## Density of states near the Fermi level and substitution energy in point defects in crystals that contain cobalt

This table gives calculated values of the density of states near the Fermi level and substitution energy for 15 point defects in crystals that contain cobalt. The calculations were carried out with HSE06 in the unnamed code.

```
crystal	crystal structure	defect	DOS within 0.4 eV of the Fermi level (states/eV per atom)	substitution energy (eV)
TaAlCo2	Heusler	Ni-doped, cell of 32 atoms	0.143	-0.262
CoSi2	fluorite	Ga-doped, cell of 24 atoms	0.174	1.907
Al6CoRh2Ru3	Cmmm	Ir-doped, cell of 48 atoms	0.268	-1.722
ZrCo2Si2	I4/mmm	W-doped, cell of 25 atoms	0.308	3.616
CoSn2	I4/mcm	Rh-doped, cell of 24 atoms	0.315	-2.019
CoPtO2	R-3m	Sb-doped, cell of 28 atoms	0.329	4.344
CoCuSn4	P4/mmm	Ni-doped, cell of 24 atoms	0.332	-0.879
AlCo	CsCl type	Ge-doped, cell of 32 atoms	0.342	1.494
HfCo4Ge6	I-42m	Zn-doped, cell of 33 atoms	0.347	-0.113
AlFeCo2	Heusler	Mn-doped, cell of 32 atoms	0.349	0.867
Hf4Co7Ge6	Im-3m	Ir-doped, cell of 34 atoms	0.350	-1.839
TaCo3	Cu3Au type	W-doped, cell of 32 atoms	0.426	1.290
Ti4Co7Ge6	Im-3m	Ga-doped, cell of 34 atoms	0.545	-0.033
V3Co	Pm-3n	W-doped, cell of 32 atoms	0.613	0.744
Zr6In2Co	P-62m	Ta-doped, cell of 27 atoms	0.816	0.805
```

Among the crystals in the table, Ta-doped Zr6In2Co has the highest density of states near the Fermi level, at 0.816 states/eV per atom, and Ni-doped TaAlCo2 the lowest, at 0.143 states/eV per atom. No clear connection between the substitution energy and the density of states near the Fermi level can be seen among these crystals.